The 13 point defects in crystals that contain lithium in the following table are characterised by their outward shift of the neighbours, maximum shift of a host atom and defect formation energy, each value being the result of a calculation with PET-OMAD-S in UPET.

| crystal | crystal structure | defect | mean outward shift of neighbours (Å) | max. shift of a host atom (Å) | defect formation energy (eV) |
|---|---|---|---|---|---|
| LiMgPt4 | P-6 | Mg-on-Li antisite, cell of 36 atoms | 0.021 | 0.08 | -0.3 |
| LiGa2Ir | I4/mmm | Ir-on-Li antisite, +1.5% biaxial strain in the (001) plane, cell of 32 atoms | -0.003 | 0.04 | 0.1 |
| LiHg | CsCl type | Hg vacancy, cell of 31 atoms | -0.084 | 0.08 | 0.1 |
| LiAu2 | CdI2 type | Au vacancy, +1.2% biaxial strain in the (0001) plane, cell of 26 atoms | -0.035 | 0.05 | 0.5 |
| Li4Cd2SnPb | R-3m | Li vacancy (14-fold site), cell of 31 atoms | -0.046 | 0.22 | 0.9 |
| LiAuAsCl | Pmmn | As vacancy, cell of 31 atoms | 0.159 | 0.91 | 0.9 |
| LiAsSe2 | C2/m | Se vacancy (6-fold site), cell of 31 atoms | -0.056 | 0.45 | 1.2 |
| Li3Pb | Fm-3m | Pb vacancy, cell of 31 atoms | 0.018 | 0.22 | 1.2 |
| LiCu2P2 | I4/mmm | Cu-on-P antisite, cell of 25 atoms | 0.070 | 0.13 | 1.3 |
| Li4Mg2SnPb | R-3m | Li-on-Sn antisite, cell of 32 atoms | 0.046 | 0.05 | 1.4 |
| LiIn2CuSe4 | I-4 | Cu-on-Li antisite, cell of 32 atoms | -0.095 | 0.10 | 1.7 |
| Li2Cu2TeSe | P4mm | Te vacancy, cell of 23 atoms | -0.134 | 0.28 | 2.3 |
| RbCaLi2Se4 | I4mm | Rb vacancy, cell of 31 atoms | -0.002 | 0.04 | 3.0 |

- If one sets the defect formation energy against the outward shift of the neighbours, no consistent pattern emerges for these crystals.
- The outward shifts of the neighbours range from -0.134 Å for the Te vacancy in Li2Cu2TeSe up to 0.159 Å for the As vacancy in LiAuAsCl.
- Grouping the crystals shows a mean outward shift of the neighbours of -0.072 Å for the 4 that contain selenium, set against 0.016 Å for all the others.

Throughout, the defects carry no charge, and their energies are referred to the pure elements as the source and sink of atoms.